## Crystals that contain palladium: calculated density of states near the Fermi level and mean nearest-neighbour distance

Calculated values of the density of states near the Fermi level and mean nearest-neighbour distance are reported here for 14 crystals that contain palladium. All calculations were carried out in SIESTA 5.4.2 at the vdW-DF-cx level.

| crystal | structure | DOS within 0.2 eV of the Fermi level (states/eV per atom) | mean nearest-neighbour distance (Å) |
|---|---|---|---|
| Co2NiPdGe4 | Pm | 0.375 | 2.3639 |
| CoPd2PtSi4 | Pm | 0.282 | 2.3721 |
| NiPdGe2 | P2_1/m | 0.354 | 2.4126 |
| CoNiPdPt | Pmmm | 1.433 | 2.6094 |
| FeNiPdPt | Pmmm | 0.864 | 2.6266 |
| NiAgPdSn | Amm2 | 0.487 | 2.6667 |
| NiPdPtRu | Pmmm | 1.534 | 2.6707 |
| CoAgPdSn | Pm | 0.930 | 2.7059 |
| FePd3 | Cu3Au type | 0.848 | 2.7106 |
| LaPd5 | P6/mmm | 0.830 | 2.7364 |
| PdTe2 | CdI2 type | 0.521 | 2.7379 |
| CuAgPdSn | Pm | 0.359 | 2.7432 |
| InAuPd2 | Heusler | 0.376 | 2.7877 |
| CaPd2 | cubic Laves | 0.539 | 2.8451 |

The values show no evident connection between the density of states near the Fermi level and the mean nearest-neighbour distance. The 4 crystals that contain platinum have a mean density of states near the Fermi level of 1.028 states/eV per atom. For the others, the mean is 0.562 states/eV per atom.